**Computed entropy at 298 K, density and linear thermal expansion coefficient at 300 K of selected crystals with the Heusler structure**

The table below lists the entropy at 298 K, density and linear thermal expansion coefficient at 300 K of 9 crystals with the Heusler structure, as calculated with LDA in VASP.

\begin{tabular}{lrrr}
\hline
crystal & entropy at 298 K (J/(K·mol of atoms)) & density (g/cm³) & linear thermal expansion at 300 K (×10⁻⁶/K) \\
\hline
Li2MgTl & 32.0 & 5.71 & 33.80 \\
Li2MgPb & 32.2 & 5.49 & 30.87 \\
Li2MgIn & 29.1 & 3.65 & 30.04 \\
LiAlCu2 & 27.5 & 5.61 & 16.85 \\
LiPd2Ge & 32.7 & 9.24 & 14.38 \\
LiGa2Rh & 31.4 & 7.92 & 13.84 \\
LiPd2Sn & 34.7 & 9.44 & 12.92 \\
LiGa2Ir & 32.6 & 10.58 & 12.22 \\
TiNbMo2 & 30.2 & 8.93 & 6.71 \\
\hline
\end{tabular}

In general, a higher density goes together with a smaller linear thermal expansion coefficient at 300 K in this set, although the relation is not strict. Li2MgTl and Li2MgIn illustrate that the relation is not strict: Li2MgTl has the higher density of the two (5.71 g/cm³ against 3.65 g/cm³), yet the larger linear thermal expansion coefficient at 300 K (33.80 ×10⁻⁶/K against 30.04 ×10⁻⁶/K). Another case of this kind concerns LiPd2Sn and TiNbMo2. The density of LiPd2Sn is higher, at 9.44 g/cm³ as opposed to 8.93 g/cm³, while its linear thermal expansion coefficient at 300 K is larger, with 12.92 ×10⁻⁶/K for LiPd2Sn and 6.71 ×10⁻⁶/K for TiNbMo2. LDA usually gives volumes slightly smaller than measured ones, and hence densities that are slightly too high.